# Crystals with the half-Heusler structure, lattice parameter a and Fermi velocity

Computed with r2SCAN (VASP): lattice parameter a and Fermi velocity for 12 crystals with the half-Heusler structure. Only the mean atomic mass is not a calculated value. It follows from the formula.

| crystal | a (Å) | mean Fermi velocity (×10⁵ m/s) | mean atomic mass (u) |
|---|---|---|---|
| GaCuSi | 5.7392 | 9.1 | 53.78 |
| TiAlMo | 6.0898 | 2.3 | 56.93 |
| GaAgSi | 6.0430 | 9.4 | 68.56 |
| LiPtSi | 5.6890 | 8.7 | 76.70 |
| InCuGe | 6.2009 | 9.2 | 83.67 |
| ZnPtSi | 5.8098 | 10.6 | 96.18 |
| GaAuSi | 6.0211 | 10.9 | 98.26 |
| ZnHgP | 6.2802 | 7.1 | 98.98 |
| HfAlPd | 6.1721 | 1.6 | 103.96 |
| YAlAu | 6.5795 | 2.2 | 104.29 |
| HfCoSb | 6.2350 | 1.5 | 119.73 |
| TmNiBi | 6.4390 | 0.5 | 145.53 |

Where the Fermi velocity is higher, the lattice parameter a is mostly smaller. An exception: GaAgSi has a higher Fermi velocity than LiPtSi (9.4 ×10⁵ m/s, 8.7 ×10⁵ m/s), and still its lattice parameter a is larger (6.0430 Å, 5.6890 Å). A further case is ZnHgP, whose Fermi velocity of 7.1 ×10⁵ m/s is higher than the 1.6 ×10⁵ m/s of HfAlPd, even though its lattice parameter a of 6.2802 Å is larger than the 6.1721 Å of HfAlPd. For the 5 entries that contain silicon, the Fermi velocity averages 9.7 ×10⁵ m/s. The remaining ones average 3.5 ×10⁵ m/s. The highest Fermi velocity belongs to GaAuSi (10.9 ×10⁵ m/s) and the lowest to TmNiBi (0.5 ×10⁵ m/s). GaCuSi 9.1 ×10⁵ m/s, GaAgSi 9.4 ×10⁵ m/s, GaAuSi 10.9 ×10⁵ m/s: the Fermi velocity increases at each step down the group.